# Crystals of two elements: densities

We calculate the densities of 10 crystals of two elements. We use vdW-DF-cx and run the calculations in SIESTA. The table below shows the results. Mean atomic mass is a property of the formula. It is not an output of the calculations.

| crystal | structure | density (g/cm³) | mean atomic mass (u) |
|---|---|---|---|
| Sb2Se3 | R-3m | 5.859 | 96.09 |
| RuSi | P2_13 | 8.144 | 64.58 |
| SrSi2 | I4_1/amd | 3.524 | 47.93 |
| NiGe2 | Cmce | 7.496 | 67.98 |
| FeMo2 | CdI2 type | 9.655 | 82.58 |
| MgF2 | fluorite | 3.319 | 20.77 |
| AgPt | P4/mmm | 15.748 | 151.48 |
| In3Ni | C2/m | 8.013 | 100.79 |
| Mg2Ge | antifluorite | 3.028 | 40.41 |
| AuBr | P4_2/ncm | 8.348 | 138.44 |

The density and the mean atomic mass tend to rise together. A higher density usually goes with a higher mean atomic mass. Sb2Se3 has a density of 5.859 g/cm³ and a mean atomic mass of 96.09 u. RuSi has a higher density, 8.144 g/cm³. Its mean atomic mass, 64.58 u, is nonetheless lower. This pair goes against the trend. Why is Sb2Se3 less dense than RuSi when its atoms are heavier? The volume per atom of Sb2Se3 is 27.23 Å³, while that of RuSi is 13.17 Å³. Since density is mass divided by volume per atom, this larger volume outweighs the larger mass. The density ranges from 3.028 g/cm³ for Mg2Ge to 15.748 g/cm³ for AgPt.